For 9 crystals of space group C2 that contain oxygen, the band gap and formation energy listed here come from calculations with LDA, carried out in SIESTA 5.4.2. The mean atomic mass does not come from the calculations at all but simply from the composition in the formula.

```
crystal,mean atomic mass (u),band gap (eV),formation energy (eV/atom)
Si3SnO8,27.6,3.50,-2.617
CdGe2SnO7,44.4,1.75,-1.768
YInGe2O7,41.9,2.82,-2.396
SiO2,20.0,6.59,-3.036
WC3O8,29.0,0.00,-1.349
V2MnCrO7,29.2,0.00,-2.506
LiScBi2O7,52.9,0.66,-1.767
V2MnNiO7,29.8,0.00,-2.278
ScInSi2O7,29.8,3.58,-3.055
```

Broadly speaking, a higher formation energy goes hand in hand with a smaller band gap in this table. The trend does not always hold. CdGe2SnO7 has a higher formation energy than V2MnCrO7 (-1.768 eV/atom against -2.506 eV/atom), yet its band gap is larger: 1.75 eV compared with 0.00 eV. With a formation energy of -3.036 eV/atom for SiO2 and -3.055 eV/atom for ScInSi2O7, the two crystals are nearly matched, but their band gap is not, at 6.59 eV and 3.58 eV. Band gaps from LDA generally fall below the measured gaps.